I calculated the mean nearest-neighbour distance, shear modulus, formation energy and elastic constant C11 for 10 crystals of two elements with PET-OMAD-S, using UPET 0.3.1, and list the results below.

| crystal | structure | mean nearest-neighbour distance (Å) | shear modulus (GPa) | formation energy (eV/atom) | C11 (GPa) |
|---|---|---|---|---|---|
| LaPd3 | Cu3Au type | 2.920 | 114.4 | -0.675 | 310 |
| SiPb9 | R3m | 2.897 | 9.6 | 0.317 | 45 |
| Ti2Ag | I4/mmm | 2.804 | 31.7 | -0.077 | 165 |
| TaMo | CsCl type | 2.767 | 53.2 | -0.171 | 315 |
| NbPd3 | I4/mmm | 2.743 | 88.2 | -0.466 | 286 |
| Ta3Sn | Pm-3n | 2.704 | 61.2 | -0.088 | 320 |
| TaV2 | cubic Laves | 2.635 | 48.6 | -0.094 | 251 |
| Ru11Mo | R32 | 2.631 | 177.0 | -0.012 | 555 |
| TiC | zinc blende | 2.029 | 50.2 | -0.117 | 208 |
| Ge3N4 | P31c | 1.834 | 87.4 | -0.203 | 292 |

Crystals with a higher shear modulus mostly have a higher elastic constant C11 as well. NbPd3 and TaMo go against this: NbPd3 has the higher shear modulus of the two (88.2 GPa against 53.2 GPa), yet its elastic constant C11 is lower (286 GPa against 315 GPa). The shear modulus is highest for Ru11Mo and lowest for SiPb9.